The change in volume per atom and maximum gap near the Fermi level given here for 17 zinc-doped crystals are calculated values (PBEsol, GPAW).

```
crystal       crystal structure                                                                defect  change in volume (%)  max. gap near the Fermi level (eV)
NaF                   rock salt                                            Zn-doped, cell of 32 atoms                   1.1                               4.344
Ga2CdSe4                    I-4                                            Zn-doped, cell of 35 atoms                  -0.8                               1.306
Al2In3AsP4                   Cm                                            Zn-doped, cell of 30 atoms                  -1.7                               1.171
CdS                    wurtzite                                            Zn-doped, cell of 36 atoms                  -1.3                               1.113
Al3Ga4As7                    C2                                            Zn-doped, cell of 28 atoms                  -0.4                               1.002
SrLi3GaTe4                P-43m                                            Zn-doped, cell of 36 atoms                   0.3                               0.990
Ga2HgTe4                    I-4                                            Zn-doped, cell of 35 atoms                  -0.9                               0.780
Al3BAs4                    Amm2                                            Zn-doped, cell of 32 atoms                   2.2                               0.773
Al3Ga2InAs6                  Pm                                            Zn-doped, cell of 24 atoms                  -0.5                               0.762
GaAlAs2                    P3m1  Zn-doped, −0.8% biaxial strain in the (0001) plane, cell of 36 atoms                   0.2                               0.695
Al5GaSb2As4                  Cm                                            Zn-doped, cell of 24 atoms                  -0.6                               0.654
GaAs                      I-4m2     Zn-doped, −3% biaxial strain in the (001) plane, cell of 32 atoms                  -0.2                               0.508
AlGa5As6                   P3m1                                            Zn-doped, cell of 48 atoms                  -0.2                               0.435
Al2Ga3In2As7                 Cm                                            Zn-doped, cell of 28 atoms                  -0.5                               0.433
Al3Ga2SbAs4                 R3m                                            Zn-doped, cell of 30 atoms                  -0.6                               0.317
CdAs2                    I4_122                                            Zn-doped, cell of 24 atoms                  -2.0                               0.256
AlGa3Sb2As2               P-4m2                                            Zn-doped, cell of 32 atoms                  -0.6                               0.242
```

Within this table, the maximum gap near the Fermi level cannot be inferred from the change in volume per atom. The two show no clear trend. Averaged over the 12 crystals that contain arsenic, the maximum gap near the Fermi level is 0.604 eV, while the other crystals give a mean of 1.707 eV.